## The density and volume per atom of crystals of space group I4/mmm

None of the numbers below were measured. The density and volume per atom of these 10 crystals of space group I4/mmm were calculated with revPBE in SIESTA 5.4.2.

\begin{tabular}{lrr}
\hline
crystal & density (g/cm³) & volume per atom (Å³) \\
\hline
BaAl4 & 3.395 & 24.0 \\
LaAl4 & 3.805 & 21.5 \\
Sc4AlN5 & 4.116 & 11.2 \\
Sr2VO4 & 5.020 & 13.7 \\
Al2Mo & 5.322 & 15.6 \\
NaYBi & 5.820 & 30.5 \\
In & 6.605 & 28.9 \\
LaCo2Ge2 & 7.520 & 17.8 \\
ScAu2 & 12.845 & 18.9 \\
ZnIr2B2 & 13.648 & 11.5 \\
\hline
\end{tabular}

Knowing the density of a crystal here tells you little about its volume per atom. It helps to keep one relation in mind: density is mean atomic mass divided by volume per atom. Mass in u over volume in Å³, times 1.6605, gives g/cm³.